**Calculated minimum direct gaps of crystals that contain oxygen**

The entries in the table are the minimum direct gaps of 12 crystals that contain oxygen, computed with mBJ in VASP. Before these calculations, the structures were relaxed with a different method, PBEsol. No calculation enters the mean atomic mass. It follows from the formula of each crystal.

| crystal | structure | mean atomic mass (u) | minimum direct gap (eV) |
|---|---|---|---|
| Na2TaNbO6 | P4/m | 42 | 3.3 |
| HfTiO4 | P2_1 | 48 | 3.6 |
| Ta2O5 | I4/mmm | 63 | 3.2 |
| LuMgAlO4 | I4mm | 41 | 3.6 |
| AlPO4 | P-42_1m | 20 | 5.1 |
| HfPbSO2 | Pmm2 | 90 | 2.2 |
| HfTiGe2O8 | I-42m | 42 | 3.3 |
| SiO2 | C2/c | 20 | 8.4 |
| MgTiO3 | R-3 | 24 | 4.6 |
| MgTiO3 | cubic perovskite | 24 | 3.7 |
| TiO2 | rutile | 27 | 2.8 |
| ScTaO4 | Cmc2_1 | 48 | 4.7 |

The minimum direct gap ranges from 2.2 eV for HfPbSO2 to 8.4 eV for SiO2. There is a general tendency in the table for the minimum direct gap to be smaller when the mean atomic mass is higher. The trend does not hold for HfTiO4 and TiO2. With 48 u, HfTiO4 has the higher mean atomic mass (against 27 u for TiO2), but its minimum direct gap is larger: 3.6 eV against 2.8 eV.